Calculated minimum direct gaps for crystals that contain selenium

The table lists the minimum direct gaps of 11 crystals that contain selenium, calculated with LDA in GPAW. All structures were relaxed with r2SCAN before these calculations. The formula alone fixes the mean atomic mass, so it is not a calculated result.

| crystal | structure | mean atomic mass (u) | minimum direct gap (eV) |
|---|---|---|---|
| Pb8Se5S3 | P2/m | 134.29 | 0.21 |
| Pb2SeS | R-3m | 131.36 | 0.24 |
| Ge3Te2Se | P-3m1 | 92.01 | 0.34 |
| CuBiSeO | P4/nmm | 91.87 | 0.20 |
| YAgSe2 | P2_12_12_1 | 88.68 | 1.12 |
| Zn3CdSe4 | Pmm2 | 78.05 | 0.74 |
| ZnSe | P6_3mc | 72.18 | 1.11 |
| AgBSe2 | I-42d | 69.16 | 1.47 |
| ScAl2InSe6 | Cm | 68.76 | 0.97 |
| ZrSeO | P4/nmm | 62.06 | 0.80 |
| ZnBeSe2 | Pmc2_1 | 58.08 | 2.17 |

In most pairs of crystals, the one with the larger minimum direct gap has the lower mean atomic mass. Compare YAgSe2 with ZrSeO: YAgSe2 has the larger minimum direct gap (1.12 eV versus 0.80 eV) but the higher mean atomic mass (88.68 u versus 62.06 u).

CuBiSeO shows the smallest minimum direct gap, 0.20 eV, and ZnBeSe2 the largest, 2.17 eV. The mean minimum direct gap is 1.34 eV for the 3 crystals that contain zinc and 0.67 eV for all others.